# Calculated basal-plane phonon-limited resistivity at 300 K, bulk modulus and maximum zone-centre phonon frequency without LO shift of crystals of two elements

This page collects calculated basal-plane phonon-limited resistivity at 300 K, bulk modulus and maximum zone-centre phonon frequency without LO shift for 17 crystals of two elements. The calculations were carried out in the unnamed plane-wave code at the PBEsol level. The mean atomic mass column is obtained from the formula alone, not from the calculations.

```
crystal  structure  basal-plane phonon-limited resistivity at 300 K (μΩ cm)  bulk modulus (GPa)  mean atomic mass (u)  max. phonon at Γ, no LO shift (cm⁻¹)
TaRe2    CdI2 type                                                       13              324.47                184.46                                   196
AuSn     NiAs type                                                       10               90.43                157.84                                   163
W5Mo3          R32                                                       17              300.31                150.88                                   278
In3Au2       P-3m1                                                       15               69.77                147.68                                   136
NaAu2       P6/mmm                                                        5               85.29                138.98                                   184
Ti3W5          R32                                                      138              231.74                132.85                                   319
In2Rh       I4/mcm                                                       11               93.63                110.85                                   230
NiSb     NiAs type                                                        8              129.99                 90.23                                   266
CuMo        P4/mmm                                                        8              223.43                 79.75                                   258
Zr3C          R-3c                                                       85              129.85                 71.42                                   549
HfB2        P6/mmm                                                        4              261.78                 66.70                                   819
Nb2C     CdI2 type                                                       35              233.67                 65.94                                   632
LuB2        P6/mmm                                                        9              187.50                 65.53                                   699
Y2C           R-3m                                                       39               62.67                 63.27                                   396
Al5Pt       I4/mcm                                                       29              110.19                 55.00                                   455
Al6Ag          R-3                                                        7               88.15                 38.54                                   293
NbAl5         R-3c                                                       16              111.78                 37.97                                   382
```

For Ti3W5, a basal-plane phonon-limited resistivity at 300 K of 138 μΩ cm is calculated, which is the highest in the table. The lowest basal-plane phonon-limited resistivity at 300 K is that of HfB2, 4 μΩ cm. No clear relation between basal-plane phonon-limited resistivity at 300 K and maximum zone-centre phonon frequency without LO shift is seen in this table. Among the listed crystals, 3 contain carbon. Their mean basal-plane phonon-limited resistivity at 300 K is 53 μΩ cm, against 21 μΩ cm for the others.